For 13 crystals of four elements, we collect here the mean nearest-neighbour distance, band gap, effective electron mass and density as calculated with AM05 using SIESTA 5.4.2.

| crystal | mean nearest-neighbour distance (Å) | band gap (eV) | electron mass (mₑ) | density (g/cm³) |
|---|---|---|---|---|
| KLaZr2O6 (I-42m) | 2.1953 | 3.60 | 2.721 | 5.51 |
| Li4SiGeS6 (P1) | 2.2373 | 2.46 | 1.383 | 2.21 |
| Li2AlRhO4 (P-3m1) | 1.8385 | 1.23 | 0.902 | 3.97 |
| CsSnI2Cl (Pmmm) | 3.2034 | 1.71 | 0.798 | 4.24 |
| RbLi2CuO2 (I4mm) | 2.0607 | 2.35 | 0.689 | 3.87 |
| Li2InRhO4 (P-3m1) | 1.8773 | 0.31 | 0.625 | 4.81 |
| Ba2ZrTiO6 (Fm-3m) | 2.1738 | 2.30 | 0.569 | 6.23 |
| Li2BiPO6 (R3) | 1.8502 | 1.08 | 0.535 | 5.51 |
| Mg4ZnHgO6 (P-3m1) | 2.1458 | 1.31 | 0.370 | 6.16 |
| YScGaN3 (P3m1) | 2.2446 | 0.72 | 0.348 | 5.82 |
| MgZnSiO4 (Imma) | 1.7920 | 3.13 | 0.324 | 4.48 |
| Sc2GaInS6 (P-3m1) | 2.5160 | 0.49 | 0.143 | 3.48 |
| Mg3Zn3Te5Se (P31m) | 2.6200 | 1.28 | 0.126 | 4.59 |

The effective electron mass does not follow the mean nearest-neighbour distance in any clear way across this set. The mean nearest-neighbour distance spans from 1.7920 Å for MgZnSiO4 up to 3.2034 Å for CsSnI2Cl. Compare KLaZr2O6 (mean nearest-neighbour distance 2.1953 Å, effective electron mass 2.721 mₑ) with Ba2ZrTiO6 (mean nearest-neighbour distance 2.1738 Å, effective electron mass 0.569 mₑ): nearly equal in mean nearest-neighbour distance, yet clearly apart in effective electron mass.